**Computed mean nearest-neighbour distance, formation energy and density of crystals that contain silver**

The table lists mean nearest-neighbour distance, formation energy and density for 8 crystals that contain silver, calculated at the PET-OMat-S level with UPET. Mean atomic masses are taken from the formulas, not from the calculations.

| crystal | structure | mean nearest-neighbour distance (Å) | mean atomic mass (u) | formation energy (eV/atom) | density (g/cm³) |
|---|---|---|---|---|---|
| Ag2IBr | P4/mmm | 2.98 | 105.64 | -0.3540 | 6.5 |
| AgAuPdSn | Pmn2_1 | 2.90 | 132.49 | -0.2223 | 12.1 |
| LiTa2AgTe6 | C2/m | 2.82 | 124.23 | -0.3308 | 7.9 |
| AgInTe2 | P-4m2 | 2.82 | 119.47 | -0.2950 | 5.7 |
| NiAg3 | Cmmm | 2.82 | 95.58 | 0.1729 | 9.9 |
| Li3Ag5 | P3m1 | 2.80 | 70.02 | -0.0884 | 6.7 |
| AgRu | Cmmm | 2.71 | 104.47 | 0.6156 | 10.9 |
| NiCu4Ag3 | Pmm2 | 2.63 | 79.56 | 0.1164 | 9.5 |

A larger mean nearest-neighbour distance generally goes with a lower formation energy across these crystals. Compare AgAuPdSn with LiTa2AgTe6: the mean nearest-neighbour distance is 2.90 Å against 2.82 Å, while the formation energy is -0.2223 eV/atom against -0.3308 eV/atom, so the formation energy of AgAuPdSn is higher despite its larger mean nearest-neighbour distance. The same deviation occurs for NiAg3 and Li3Ag5. With a mean nearest-neighbour distance of 2.82 Å against 2.80 Å, NiAg3 has the larger mean nearest-neighbour distance, while its formation energy (0.1729 eV/atom) is higher than that of Li3Ag5 (-0.0884 eV/atom). The formation energy ranges from -0.3540 eV/atom for Ag2IBr to 0.6156 eV/atom for AgRu.